Calculated surface energy and mean nearest-neighbour distance for films with (11-20) faces

The table lists the surface energy and mean nearest-neighbour distance of 11 films with (11-20) faces, calculated with EAM in LAMMPS.

```json
[
  {"crystal": "Fe3CoNiPt(11-20)", "crystal structure": "P3m1", "film": "6.0 Å", "surface energy (J/m²)": 2.12, "mean nearest-neighbour distance (Å)": 2.416},
  {"crystal": "AlCoNi(11-20)", "crystal structure": "P3m1", "film": "6.5 Å", "surface energy (J/m²)": 2.68, "mean nearest-neighbour distance (Å)": 2.445},
  {"crystal": "Al2Ni(11-20)", "crystal structure": "P-3m1", "film": "7.0 Å", "surface energy (J/m²)": 1.43, "mean nearest-neighbour distance (Å)": 2.465},
  {"crystal": "NiCu(11-20)", "crystal structure": "R-3m", "film": "3.8 Å", "surface energy (J/m²)": 2.88, "mean nearest-neighbour distance (Å)": 2.490},
  {"crystal": "CoPd(11-20)", "crystal structure": "R-3m", "film": "4.0 Å", "surface energy (J/m²)": 1.97, "mean nearest-neighbour distance (Å)": 2.524},
  {"crystal": "Cu3AgPt(11-20)", "crystal structure": "R3m", "film": "6.8 Å", "surface energy (J/m²)": 1.74, "mean nearest-neighbour distance (Å)": 2.542},
  {"crystal": "NiAg(11-20)", "crystal structure": "WC type", "film": "9.6 Å", "surface energy (J/m²)": 1.15, "mean nearest-neighbour distance (Å)": 2.545},
  {"crystal": "FeMo2(11-20)", "crystal structure": "CdI2 type", "film": "8.7 Å", "surface energy (J/m²)": 2.00, "mean nearest-neighbour distance (Å)": 2.597},
  {"crystal": "AuPd(11-20)", "crystal structure": "R-3m", "film": "7.0 Å", "surface energy (J/m²)": 1.43, "mean nearest-neighbour distance (Å)": 2.701},
  {"crystal": "Ag3Pd(11-20)", "crystal structure": "P-6m2", "film": "5.6 Å", "surface energy (J/m²)": 1.20, "mean nearest-neighbour distance (Å)": 2.723},
  {"crystal": "Ag3Au(11-20)", "crystal structure": "R-3m", "film": "5.9 Å", "surface energy (J/m²)": 1.09, "mean nearest-neighbour distance (Å)": 2.761}
]
```

Crystals with a larger mean nearest-neighbour distance mostly have a lower surface energy. FeMo2(11-20) and Al2Ni(11-20) go the other way. FeMo2(11-20) has the larger mean nearest-neighbour distance, 2.597 Å against 2.465 Å, and still its surface energy is higher, 2.00 J/m² against 1.43 J/m². Averaged over the 4 crystals that contain silver, the surface energy is 1.29 J/m². The other crystals average 2.07 J/m².